Calculated work function and mean nearest-neighbour distance for films with (001) faces

For 8 films with (001) faces, the work function and mean nearest-neighbour distance were calculated at the PBE level in VASP. The results are tabulated below.

```
crystal,crystal structure,film,work function (eV),mean nearest-neighbour distance (Å)
LaY2Bi3(001),–,"10 Å, Y at the surface",3.943,3.1999
NaHg(001),Cmcm,8.0 Å,2.958,3.1435
Hf2Cu(001),I4/mmm,16.8 Å,3.900,2.8221
W2MoSi6(001),Immm,19.4 Å,4.914,2.5908
HfPtSi(001),Pnma,15.1 Å,4.144,2.5644
BaNi2As2(001),C2/m,11.8 Å,4.132,2.5168
TiVSi4(001),P2/c,6.1 Å,4.272,2.4511
RuSi(001),P2_13,4.7 Å,4.626,2.3947
```

As a rule, where the work function was larger, the mean nearest-neighbour distance was smaller. The trend did not hold for W2MoSi6(001) compared with BaNi2As2(001). Although W2MoSi6(001) had the larger work function (4.914 eV versus 4.132 eV), its mean nearest-neighbour distance (2.5908 Å) was larger than that of BaNi2As2(001) (2.5168 Å).